## Elastic constant C44, maximum zone-centre phonon frequency without LO shift, elastic constant C33 and bulk modulus of crystals of space group P-3m1

For each of 11 crystals of space group P-3m1 the table gives elastic constant C44, maximum zone-centre phonon frequency without LO shift, elastic constant C33 and bulk modulus from MACE-MPA-0 calculations run in MACE.

\begin{tabular}{lrrrr}
\hline
crystal & C44 (GPa) & max. phonon at Γ, no LO shift (cm⁻¹) & C33 (GPa) & bulk modulus (GPa) \\
\hline
CdPb2Te3 & 18.7 & 125 & 64 & 41.14 \\
Zn2PbS3 & 32.1 & 268 & 131 & 70.82 \\
VCuS2 & 22.9 & 307 & 152 & 76.21 \\
Zr2HfS6 & 28.6 & 328 & 138 & 84.46 \\
Sr3SO2 & 42.4 & 372 & 116 & 65.06 \\
Zr3HfV2N6 & 80.3 & 421 & 453 & 226.25 \\
TiNbC2 & 107.5 & 576 & 491 & 258.90 \\
Hf2TiC2N & 185.5 & 603 & 463 & 247.49 \\
WMo2N3 & 204.5 & 643 & 900 & 435.19 \\
YGaCu2O4 & 17.7 & 677 & 313 & 117.18 \\
Ba2SrTi3O9 & 98.0 & 743 & 329 & 173.25 \\
\hline
\end{tabular}

A higher maximum zone-centre phonon frequency without LO shift generally goes with a higher bulk modulus here, though not in every case. Not every pair fits. Although the maximum zone-centre phonon frequency without LO shift of YGaCu2O4 is higher than that of TiNbC2 (677 cm⁻¹, 576 cm⁻¹), its bulk modulus, 117.18 GPa, is lower than the 258.90 GPa of TiNbC2.

A further exception is Sr3SO2 compared with VCuS2. The maximum zone-centre phonon frequency without LO shift of Sr3SO2 (372 cm⁻¹) is higher than that of VCuS2 (307 cm⁻¹), but its bulk modulus (65.06 GPa) is lower than that of VCuS2 (76.21 GPa). Crystals that contain titanium (3 in the table) average 641 cm⁻¹ in maximum zone-centre phonon frequency without LO shift, while the others average 393 cm⁻¹. Of all entries, Ba2SrTi3O9 reaches the highest maximum zone-centre phonon frequency without LO shift, 743 cm⁻¹, while CdPb2Te3 has the lowest maximum zone-centre phonon frequency without LO shift, 125 cm⁻¹.